# Data for crystals of three elements: effective hole mass and effective electron mass

The table lists the effective hole mass and effective electron mass of 12 crystals of three elements, calculated with r2SCAN in the unnamed plane-wave code. The atomic positions and cell shapes come from an earlier relaxation with rVV10.

```
crystal	hole mass (mₑ)	electron mass (mₑ)
CrMoO6 (P2_1/m)	2.08	1.77
WMo3O12 (Pm)	1.75	0.96
WMoO6 (Pmc2_1)	1.72	0.88
Pb4SO3 (Pm)	1.53	0.78
GeSn3O4 (P4mm)	1.33	0.30
ZnGeO2 (P4/nmm)	0.94	0.61
MgSn3O4 (P4mm)	0.94	0.49
Y2Ge2Te5 (P-3m1)	0.86	0.70
W2SeS3 (P3m1)	0.71	0.45
B2PN (C2/m)	0.61	0.30
ZrSn3Se8 (P-3m1)	0.50	0.41
GeSnS2 (Pmn2_1)	0.37	0.38
```

A larger effective hole mass mostly goes with a larger effective electron mass in these crystals. An exception is GeSn3O4: its effective hole mass is larger than that of W2SeS3 (1.33 mₑ against 0.71 mₑ), yet its effective electron mass is smaller (0.30 mₑ against 0.45 mₑ). Crystals that contain molybdenum (3 in the table) average 1.20 mₑ in effective electron mass, against 0.49 mₑ for the others.